### Transverse speed of sound and mean nearest-neighbour distance across crystals of three elements

Below are transverse speed of sound and mean nearest-neighbour distance of 13 crystals of three elements. None of the values is measured. They were computed in MACE 0.3.16 with MACE-MPA-0+D3(BJ). The mean atomic mass column needs no calculation. The formula alone fixes it.

\begin{tabular}{lrrrr}
\hline
crystal & structure & mean atomic mass (u) & transverse speed of sound (km/s) & mean nearest-neighbour distance (Å) \\
\hline
Al5GaN6 & R32 & 24.1 & 5.404 & 1.89 \\
Al5GaN6 & P3m1 & 24.1 & 5.367 & 1.90 \\
Zr3GeO8 & Cmmm & 39.5 & 3.974 & 2.00 \\
GaSiO3 & P-31m & 29.2 & 3.951 & 1.82 \\
TaNbN2 & Imm2 & 75.5 & 3.741 & 2.21 \\
TeSe3O12 & P-1 & 34.8 & 3.737 & 1.85 \\
HfGeO4 & P2\_1/c & 52.5 & 3.560 & 1.93 \\
MgZn4O5 & C2/m & 36.6 & 3.547 & 2.13 \\
TaNbSb2 & Imm2 & 129.3 & 2.752 & 2.78 \\
BeSnAs2 & R3m & 69.4 & 2.425 & 2.37 \\
Mg3ZnSe4 & P3m1 & 56.8 & 2.210 & 2.53 \\
Cd3S3O10 & P2\_1 & 37.1 & 1.888 & 1.67 \\
CuAgSe & Cmcm & 83.5 & 1.511 & 2.45 \\
\hline
\end{tabular}

Al5GaN6 (R32) has the highest transverse speed of sound in the table: 5.404 km/s. CuAgSe has the lowest: 1.511 km/s. The trend is negative. A higher mean atomic mass usually comes with a lower transverse speed of sound. TaNbN2 and Cd3S3O10 form an exception. TaNbN2 has a higher mean atomic mass (75.5 u against 37.1 u). Its transverse speed of sound is higher all the same (3.741 km/s against 1.888 km/s). Compare MgZn4O5 and Cd3S3O10. Their mean atomic masses are 36.6 u and 37.1 u, nearly equal. Their transverse speeds of sound are 3.547 km/s and 1.888 km/s, clearly apart.